Listed here are 18 crystals that contain gold with their mean nearest-neighbour distance and density, all calculated with r2SCAN+D4 using VASP.

| crystal | structure | mean nearest-neighbour distance (Å) | density (g/cm³) |
|---|---|---|---|
| InAu2Bi3 | P4/mmm | 3.163 | 12.4 |
| AuSb2 | fluorite | 2.947 | 9.3 |
| In2Au | antifluorite | 2.836 | 10.1 |
| CuAu3 | Cu3Au type | 2.828 | 17.0 |
| Li2AuSb | F-43m | 2.822 | 8.0 |
| Au2ICl | P4mm | 2.819 | 8.9 |
| MgAu | CsCl type | 2.818 | 10.7 |
| ZnAu | CsCl type | 2.718 | 14.1 |
| TlAuSe2 | I-4m2 | 2.707 | 9.2 |
| Li3Au | Fm-3m | 2.689 | 6.0 |
| MgZn2Au3 | P-3m1 | 2.680 | 12.8 |
| Ga2Au | antifluorite | 2.630 | 10.0 |
| Al2Au | antifluorite | 2.592 | 7.8 |
| AuSbPBr | P3m1 | 2.496 | 6.9 |
| Au5PS4Cl2 | Cm | 2.215 | 7.5 |
| Al2AgAuO4 | P-6m2 | 1.961 | 8.0 |
| BaAlAuH6 | F-43m | 1.950 | 5.3 |
| NaAuC2N2 | R-3 | 1.521 | 4.5 |

The largest mean nearest-neighbour distance in the table belongs to InAu2Bi3, at 3.163 Å, and the smallest to NaAuC2N2, at 1.521 Å. Where the mean nearest-neighbour distance is larger, the density is generally higher too.

One departure from the tendency involves AuSb2 and ZnAu. Although AuSb2 has the larger mean nearest-neighbour distance of the two, at 2.947 Å against 2.718 Å, its density of 9.3 g/cm³ is lower than the 14.1 g/cm³ of ZnAu. Going down the group, the mean nearest-neighbour distance increases steadily: Al2Au 2.592 Å, Ga2Au 2.630 Å, In2Au 2.836 Å.